Table of band gap, electron affinity and ionisation energy for films that contain zinc

Here we compare 7 films that contain zinc. For each one the table gives the band gap, electron affinity and ionisation energy. The values come from PBEsol+D3(BJ) calculations in VASP. Before these calculations we relax all structures with PBE.

```
crystal         crystal structure    film  band gap (eV)  electron affinity (eV)  ionisation energy (eV)
ZnSnO3(0001)                  R-3  19.1 Å          1.516                     5.4                     6.9
ZnCdO2(11-20)                P3m1   3.4 Å          1.482                     4.5                     5.9
CdZnS2(11-20)                 R3m   8.0 Å          1.890                     4.2                     6.1
Zn2SeS(10-10)              P6_3mc  10.3 Å          1.517                     4.1                     5.6
MgZnSe2(11-20)               P3m1   8.3 Å          2.292                     3.8                     6.1
ZnS(10-10)               wurtzite   6.7 Å          2.289                     3.8                     6.0
ZnCdTe2(11-20)                R3m   4.5 Å          2.077                     3.4                     5.5
```

At the top of the band gap scale stands MgZnSe2(11-20), with 2.292 eV. At the bottom stands ZnCdO2(11-20), with 1.482 eV. Crystals with a larger band gap mostly have a smaller electron affinity. ZnCdTe2(11-20) has a band gap of 2.077 eV and an electron affinity of 3.4 eV. MgZnSe2(11-20) has a larger band gap, 2.292 eV. Its electron affinity, 3.8 eV, is nonetheless larger. This pair goes against the trend. Compare ZnSnO3(0001) with Zn2SeS(10-10). The band gap is almost equal (1.516 eV and 1.517 eV). The electron affinity is not (5.4 eV and 4.1 eV).